Calculations with r2SCAN+rVV10 in the unnamed code gave the effective hole mass, minimum direct gap and effective electron mass of 6 crystals that contain oxygen, which the table reports. Structural relaxation was done in advance, with r2SCAN. The mean atomic mass follows from the chemical formula and is not a result of the calculations. These results do not establish that all listed crystals can be made, and some of them are known only on paper.

\begin{tabular}{lrrrr}
\hline
crystal & hole mass (mₑ) & mean atomic mass (u) & minimum direct gap (eV) & electron mass (mₑ) \\
\hline
LaMnBiO (P4/nmm) & 0.344 & 105 & 0.9 & 2.205 \\
LaMnPO (P4/nmm) & 0.654 & 60 & 1.2 & 3.354 \\
TaVMoO8 (Cm) & 2.285 & 41 & 1.9 & 1.243 \\
LaMnAsO (P4/nmm) & 0.473 & 71 & 1.2 & 8.411 \\
LaMnSbO (P4/nmm) & 0.396 & 83 & 1.0 & 3.103 \\
Al2GeO4F2 (Pnma) & 2.107 & 25 & 5.2 & 0.447 \\
\hline
\end{tabular}

Of all entries, Al2GeO4F2 has the largest minimum direct gap (5.2 eV) and LaMnBiO the smallest minimum direct gap (0.9 eV). Crystals with a larger minimum direct gap tend to have a lower mean atomic mass.